**Table of density, bulk modulus and estimated Vickers hardness for crystals of space group Pmm2**

Each row holds one of 6 crystals of space group Pmm2. The columns give the density, bulk modulus and estimated Vickers hardness, calculated with MACE-MPA-0 in MACE 0.3.16.

```json
[
  {"crystal": "Si2Ge3Sn2C", "density (g/cm³)": 5.032, "bulk modulus (GPa)": 57, "estimated Vickers hardness (GPa)": 2.6},
  {"crystal": "GaInSbP", "density (g/cm³)": 5.000, "bulk modulus (GPa)": 53, "estimated Vickers hardness (GPa)": 3.6},
  {"crystal": "Al3InSb4", "density (g/cm³)": 4.530, "bulk modulus (GPa)": 49, "estimated Vickers hardness (GPa)": 3.4},
  {"crystal": "Al2In2SbAs2P", "density (g/cm³)": 4.524, "bulk modulus (GPa)": 62, "estimated Vickers hardness (GPa)": 4.1},
  {"crystal": "AlGaSbP", "density (g/cm³)": 4.171, "bulk modulus (GPa)": 66, "estimated Vickers hardness (GPa)": 5.0},
  {"crystal": "Al3InSbAs2P", "density (g/cm³)": 4.062, "bulk modulus (GPa)": 67, "estimated Vickers hardness (GPa)": 4.4}
]
```

- The largest value of the density is 5.032 g/cm³, for Si2Ge3Sn2C. The smallest is 4.062 g/cm³, for Al3InSbAs2P.
- The estimated Vickers hardness mostly falls as the density rises. Crystals with a higher density usually show a lower estimated Vickers hardness.
- GaInSbP and Al3InSb4 go against this tendency. GaInSbP has the higher density of the two (5.000 g/cm³ against 4.530 g/cm³). Yet its estimated Vickers hardness is higher (3.6 GPa against 3.4 GPa).
- Si2Ge3Sn2C and GaInSbP agree closely in density, with 5.032 g/cm³ and 5.000 g/cm³. They differ clearly in estimated Vickers hardness, with 2.6 GPa and 3.6 GPa.